## Calculated transverse speed of sound, maximum zone-centre phonon frequency without LO shift and elastic constant C44: crystals of two elements

Each row is one of 14 crystals of two elements, with its transverse speed of sound, maximum zone-centre phonon frequency without LO shift and elastic constant C44 as calculated with PET-OMat-S in UPET 0.3.1.

```
crystal,structure,transverse speed of sound (km/s),"max. phonon at Γ, no LO shift (cm⁻¹)",C44 (GPa)
ZrB2,P6/mmm,6.1,748,251
SiO2,rutile,6.9,900,229
CrNi4,I4/m,3.4,283,149
AgMo3,Cu3Au type,2.8,220,144
TiCo3,Cu3Au type,3.1,289,132
Ta5Mo3,R32,2.3,243,97
Co6Ir,R-3,2.9,234,79
Ge7C5,R3,4.2,835,73
ZrPd5,F-43m,2.4,331,65
AlSb,zinc blende,2.6,304,36
Y3Pt4,R-3,1.5,180,29
CuAg,P3m1,1.8,221,27
Al7Pt,Fm-3m,2.5,362,24
CdSe,zinc blende,1.7,155,22
```

As a rough rule in this table, a higher transverse speed of sound goes along with a higher elastic constant C44, with some exceptions. Take Ge7C5 and AgMo3, though. The transverse speed of sound of Ge7C5 is higher, 4.2 km/s to 2.8 km/s, but its elastic constant C44, at 73 GPa, is lower than the 144 GPa of AgMo3.